We report the formation energy and lattice parameter a of 15 crystals with the cubic perovskite structure, calculated at the r2SCAN level with the unnamed code.

| crystal | formation energy (eV/atom) | a (Å) |
|---|---|---|
| InWO3 | −1.6691 | 3.9740 |
| CaSbO3 | −1.9338 | 4.1378 |
| CsCaF3 | −3.7423 | 4.5170 |
| CaNiH3 | −0.5194 | 3.4986 |
| SrSbO3 | −2.0923 | 4.1755 |
| HfPbO3 | −2.7222 | 4.1320 |
| SrPbO3 | −1.8096 | 4.2306 |
| CaNiCl3 | −1.4100 | 4.6669 |
| SrTiO3 | −3.4586 | 3.9070 |
| KSnI3 | −1.0571 | 6.2161 |
| RbWO3 | −2.2186 | 3.9682 |
| CaTiO3 | −3.3847 | 3.8518 |
| BaTiO3 | −3.4035 | 3.9940 |
| ZnAgF3 | −1.9937 | 3.9844 |
| CaGeO3 | −2.4228 | 3.7328 |

In this set, the lattice parameter a spans 3.4986 Å (CaNiH3) to 6.2161 Å (KSnI3). Across these crystals, the formation energy gives little guide to the lattice parameter a. The lattice parameter a grows steadily as one element is replaced by the next heavier one in its group (CaTiO3 3.8518 Å, SrTiO3 3.9070 Å, BaTiO3 3.9940 Å).